### Calculated density, mean nearest-neighbour distance and Fermi velocity for crystals that contain nickel

The density, mean nearest-neighbour distance and Fermi velocity given here for 13 crystals that contain nickel are results of rSCAN calculations carried out with GPAW. The mean atomic mass column follows directly from the formula, not from the calculations.

| crystal | structure | density (g/cm³) | mean nearest-neighbour distance (Å) | mean atomic mass (u) | mean Fermi velocity (×10⁵ m/s) |
|---|---|---|---|---|---|
| NiO | CsCl type | 7.154 | 2.24 | 37 | 2.1 |
| NiO | zinc blende | 5.663 | 1.92 | 37 | 2.0 |
| NiSi2 | fluorite | 4.872 | 2.33 | 38 | 6.7 |
| AlNi | CsCl type | 6.056 | 2.48 | 43 | 7.6 |
| VNiSi | half-Heusler | 5.653 | 2.36 | 46 | 1.4 |
| Ni2SeS | P3m1 | 5.585 | 2.19 | 57 | 4.0 |
| Co3Ni | I4/mmm | 9.133 | 2.47 | 59 | 4.0 |
| NiCu3 | I4/mmm | 9.294 | 2.50 | 62 | 5.9 |
| NiRu | R-3m | 10.908 | 2.56 | 80 | 4.1 |
| NiReP | half-Heusler | 11.179 | 2.37 | 92 | 2.2 |
| NiRh2Sn | Heusler | 10.925 | 2.66 | 96 | 1.8 |
| NiReAs | half-Heusler | 12.001 | 2.43 | 107 | 2.0 |
| NiPt | CsCl type | 16.272 | 2.56 | 127 | 3.7 |

The density ranges from 4.872 g/cm³ for NiSi2 to 16.272 g/cm³ for NiPt. A tendency is seen for the density to be higher in crystals whose mean atomic mass is higher. Ni2SeS does not follow this tendency. Compared with NiO (CsCl type), it has the higher mean atomic mass (57 u against 37 u), but the lower density (5.585 g/cm³ against 7.154 g/cm³). A volume per atom of 16.98 Å³ is found for Ni2SeS, compared with 8.67 Å³ for NiO (CsCl type). This difference outweighs the higher mean atomic mass of Ni2SeS, and so Ni2SeS is the less dense of the two.